This table gives the maximum shift of a host atom and outward shift of the neighbours for 11 point defects in crystals that contain scandium. The values come from calculations with MACE-MPA-0, done in MACE 0.3.16.

| crystal | crystal structure | defect | max. shift of a host atom (Å) | mean outward shift of neighbours (Å) |
|---|---|---|---|---|
| ScAlO3 | R-3 | Al vacancy, cell of 39 atoms | 0.3 | 0.229 |
| Sc4Se3S3 | – | Sc vacancy (site 2 of 2), sheet, cell of 19 atoms | 1.6 | 0.360 |
| ScCoTe | P-43m | Co vacancy, cell of 23 atoms | 0.4 | 0.017 |
| Y2Sc3N5 | C2/m | Sc vacancy (site 1 of 2), cell of 29 atoms | 0.2 | 0.212 |
| ScInN2 | R-3m | Sc-on-In antisite, cell of 28 atoms | 0.1 | -0.046 |
| ScTaO4 | P2/c | Ta-on-Sc antisite, cell of 24 atoms | 0.1 | -0.081 |
| ScAlN2 | Pmn2_1 | Sc-on-Al antisite, cell of 32 atoms | 0.2 | 0.143 |
| YScIn2N4 | Pmm2 | N vacancy (site 3 of 4), cell of 31 atoms | 0.2 | 0.062 |
| ScInCu2O4 | P2/m | In-on-Cu antisite (site 2 of 2), cell of 32 atoms | 0.2 | 0.120 |
| ScAl2Ga3N6 | P31m | Sc-on-Al antisite, cell of 36 atoms | 0.2 | 0.144 |
| ScZnInO4 | R3m | In vacancy, cell of 27 atoms | 0.5 | 0.310 |

At the top of the range in outward shift of the neighbours stands the Sc vacancy in Sc4Se3S3, with 0.360 Å. At the bottom stands the Ta-on-Sc antisite in ScTaO4, with -0.081 Å. The table shows a link between the two properties. A larger outward shift of the neighbours mostly comes with a larger maximum shift of a host atom. The Sc vacancy in Y2Sc3N5 does not fit the pattern when set beside the Co vacancy in ScCoTe. Its outward shift of the neighbours is larger (0.212 Å against 0.017 Å). Its maximum shift of a host atom is smaller (0.2 Å against 0.4 Å).